## Table of mean nearest-neighbour distance and density for crystals of space group P4/nmm

Below are 10 crystals of space group P4/nmm. We calculated their mean nearest-neighbour distance and density with SevenNet-l3i5, using SevenNet.

<table>
<tr><th>crystal</th><th>mean nearest-neighbour distance (Å)</th><th>density (g/cm³)</th></tr>
<tr><td>AgRh</td><td>2.740</td><td>10.706</td></tr>
<tr><td>ThAsSe</td><td>3.016</td><td>8.717</td></tr>
<tr><td>NbCrC</td><td>2.062</td><td>7.286</td></tr>
<tr><td>LaFeSi</td><td>2.563</td><td>6.173</td></tr>
<tr><td>NaCuSe</td><td>2.701</td><td>4.772</td></tr>
<tr><td>BaClF</td><td>2.879</td><td>4.361</td></tr>
<tr><td>SrClF</td><td>2.723</td><td>3.846</td></tr>
<tr><td>NaAlGe</td><td>2.798</td><td>3.140</td></tr>
<tr><td>CaClF</td><td>2.575</td><td>2.943</td></tr>
<tr><td>CaHF</td><td>2.373</td><td>2.423</td></tr>
</table>

We find no clear link between mean nearest-neighbour distance and density in this data. Similar mean nearest-neighbour distance does not mean similar density. AgRh has 2.740 Å and SrClF has 2.723 Å. But the density is 10.706 g/cm³ for AgRh and 3.846 g/cm³ for SrClF.